# Lattice parameter a and density of crystals with the bcc structure

For 8 crystals with the bcc structure, the lattice parameter a and density were calculated with SevenNet-l3i5 using SevenNet. The results are given in the table.

```
crystal,a (Å),density (g/cm³)
Cr,2.8529,7.4
Ir,3.0758,21.9
Pd,3.1513,11.3
Pb,4.0019,10.7
Bi,3.9844,11.0
La,4.2166,6.2
Al,3.2195,2.7
Th,4.0119,11.9
```

Sorting the crystals by lattice parameter a does not produce any clear ordering in density. The highest density in the table is found for Ir, with 21.9 g/cm³. The lowest density is that of Al, with 2.7 g/cm³.